**The effective electron mass, minimum direct gap, effective hole mass and density of crystals that contain gallium**

We calculated the effective electron mass, minimum direct gap, effective hole mass and density for 12 crystals that contain gallium with r2SCAN in VASP 6.6.1, and the results are listed below.

| crystal | structure | electron mass (mₑ) | minimum direct gap (eV) | hole mass (mₑ) | density (g/cm³) |
|---|---|---|---|---|---|
| Al2Ga2Sb3As | Pm | 0.10 | 0.52 | 0.137 | 4.79 |
| Al3Ga2Sb5 | Imm2 | 0.17 | 1.22 | 0.146 | 4.70 |
| Ga4SbAsP2 | I-42m | 0.10 | 0.97 | 0.155 | 4.89 |
| Al3Ga4As7 | Cm | 0.09 | 1.58 | 0.186 | 4.60 |
| AlGa3Ag4Te8 | C2 | 0.09 | 0.88 | 0.201 | 5.72 |
| AlGaIn2AsP3 | Amm2 | 0.12 | 1.15 | 0.217 | 4.36 |
| GaAlP2 | Pmc2_1 | 0.31 | 1.93 | 0.367 | 3.23 |
| AlGaIn6Se8 | Amm2 | 0.44 | 0.71 | 0.439 | 5.20 |
| Y3Sc2GaN6 | Cm | 0.27 | 1.01 | 0.440 | 5.48 |
| NaGaSe2 | R-3m | 0.34 | 1.30 | 0.498 | 4.84 |
| Li5GaTeN2 | P4/mmm | 0.26 | 0.95 | 0.674 | 3.05 |
| GaIn2N3 | I4/mmm | 0.10 | 1.37 | 0.875 | 8.06 |

If you compare the effective hole mass with the minimum direct gap, no clear pattern shows up in this table. Of all the crystals in the table, GaAlP2 has the largest minimum direct gap, 1.93 eV, and Al2Ga2Sb3As has the smallest, 0.52 eV.